## Point defects in crystals that contain indium, calculated maximum gap near the Fermi level and substitution energy

Listed here are 12 point defects in crystals that contain indium and their maximum gap near the Fermi level and substitution energy, each value calculated by VASP with r2SCAN.

```
crystal     crystal structure                      defect  max. gap near the Fermi level (eV)  substitution energy (eV)
In7As6P                    R3  Zn-doped, cell of 28 atoms                                0.30                       0.8
AlIn2N3                  P3m1  Si-doped, cell of 24 atoms                                0.45                       1.8
AlGa4InP6                P3m1  Ti-doped, cell of 36 atoms                                0.52                       0.3
GaIn3P4                 P-43m  Pb-doped, cell of 32 atoms                                0.58                       1.8
GaInP2                     Cm  As-doped, cell of 36 atoms                                0.79                       0.1
GaIn3AsP3                  Cm  Zn-doped, cell of 32 atoms                                0.90                       0.8
Y3Sc2InN6                P3m1  Sr-doped, cell of 36 atoms                                1.02                       3.8
ScAl2In3N6               P31m  Hg-doped, cell of 36 atoms                                1.16                       3.8
Al2Ga3InN6               P3m1  Hg-doped, cell of 48 atoms                                1.31                       5.2
In2O3                    R-3c  Sn-doped, cell of 40 atoms                                1.57                       0.7
KInP2S7                    C2  Si-doped, cell of 33 atoms                                2.43                       0.0
MgGaInO4                  R3m  Sn-doped, cell of 28 atoms                                2.45                       1.4
```

Hg-doped Al2Ga3InN6 has the highest substitution energy at 5.2 eV. Si-doped KInP2S7 has the lowest substitution energy at 0.0 eV. Here substitution energy says little about maximum gap near the Fermi level. Crystals that contain nitrogen (4 of them) average 3.6 eV in substitution energy. The others average 0.7 eV. Neutral defects only. Energies assume exchange of atoms with the pure elements.